### Calculated band gaps for crystals of four elements

The table below lists the band gaps of 12 crystals of four elements, as calculated with HSE06 in VASP 6.6.1. Structural relaxation was carried out beforehand, with PBEsol. The mean atomic mass is not a result of the calculations. It follows directly from the chemical formula.

```
crystal      structure  band gap (eV)  mean atomic mass (u)
AlFeBi2O6         C2/m           0.00                 59.68
Ge2BiSb3Te8         Pm           0.00                124.31
GaB3SbAs3         Ima2           1.00                 56.08
Sc4AlGaN6         Cmmm           1.39                 30.05
TiPbSO2           P4mm           1.61                 63.83
MgSc4CdS8        F-43m           2.25                 40.93
HfTiPb2O6       P2_1/c           2.50                 73.68
HfTi2Pb3O9        P4mm           2.88                 69.32
BaTi2PbO6           Pm           3.12                 53.63
HfTi2Pb3O9        Pmm2           3.37                 69.32
ScInBi2O6          R-3           3.90                 67.37
YScAl2O6            R3           6.69                 28.38
```

A mean band gap of 3.01 eV is found for the 8 crystals that contain oxygen, compared with 1.16 eV for the rest. Knowing the band gap of a crystal in this table does not allow a reliable estimate of its mean atomic mass.